### Crystals of the CsCl type: maximum zone-centre phonon frequency without LO shift and mean nearest-neighbour distance

For 10 crystals of the CsCl type we give the maximum zone-centre phonon frequency without LO shift and mean nearest-neighbour distance. All values were computed with SevenNet-0 using SevenNet.

```
crystal	max. phonon at Γ, no LO shift (cm⁻¹)	mean nearest-neighbour distance (Å)
BaCa	95	4.0715
ThLa	31	3.5215
PdGe	59	2.7503
HfCo	82	2.7322
GaIr	107	2.6544
FePd	164	2.6450
AlRu	196	2.6043
NiMo	159	2.5938
TiCo	147	2.5795
CoSi	264	2.4102
```

BaCa has the largest mean nearest-neighbour distance in the table (4.0715 Å) and CoSi the smallest (2.4102 Å). There is a general tendency for the maximum zone-centre phonon frequency without LO shift to decrease as the mean nearest-neighbour distance increases. The tendency does not hold for BaCa and PdGe. Although BaCa has the larger mean nearest-neighbour distance of the two (4.0715 Å, 2.7503 Å), its maximum zone-centre phonon frequency without LO shift of 95 cm⁻¹ is higher than the 59 cm⁻¹ of PdGe. Likewise, FePd and TiCo do not follow the pattern. FePd has the larger mean nearest-neighbour distance, 2.6450 Å against 2.5795 Å. Its maximum zone-centre phonon frequency without LO shift, however, is higher than the one obtained for TiCo: 164 cm⁻¹ compared with 147 cm⁻¹.